Here you will find 13 sheets that contain chlorine with their minimum direct gap, ionisation energy and electron affinity, each value calculated using HSE06 as implemented in VASP. The geometries used here come from an earlier relaxation with PBE+D3(BJ), not with the method that produced the tabulated values.

| crystal | form | minimum direct gap (eV) | ionisation energy (eV) | electron affinity (eV) |
|---|---|---|---|---|
| Al2Cu2Bi2S3Cl8 | single layer | 2.33 | 6.970 | 4.638 |
| InClO | single layer | 4.39 | 8.724 | 4.583 |
| Bi4BrCl3O4 | single layer | 3.66 | 8.116 | 4.492 |
| CuTe2Cl | 2 layers | 1.52 | 5.819 | 4.404 |
| ZrNCl | 2 layers | 3.26 | 7.254 | 4.398 |
| LiBiCl4 | single layer | 4.12 | 8.170 | 4.333 |
| InAgCl4 | 2 layers | 3.38 | 7.665 | 4.287 |
| CdCl2 | parallel, Cl over a deeper Cl | 5.17 | 8.938 | 3.767 |
| YScCl6 | single layer | 5.75 | 9.198 | 3.451 |
| MgCdBr2Cl2 | single layer | 4.99 | 8.120 | 3.197 |
| MgCdCl4 | single layer | 5.73 | 8.865 | 3.174 |
| CuCl | 4 layers | 3.75 | 6.805 | 3.050 |
| AlCl3 | 3 layers | 6.76 | 8.776 | 2.083 |

The highest ionisation energy in the table belongs to YScCl6, at 9.198 eV. At the other end, CuTe2Cl has the lowest ionisation energy, at 5.819 eV. Crystals with a higher ionisation energy tend to have a larger minimum direct gap as well, though the trend has exceptions. Compare ZrNCl with CuCl. The ionisation energy is 7.254 eV for ZrNCl and 6.805 eV for CuCl, so ZrNCl has the higher ionisation energy. Even so, its minimum direct gap is smaller: 3.26 eV against 3.75 eV.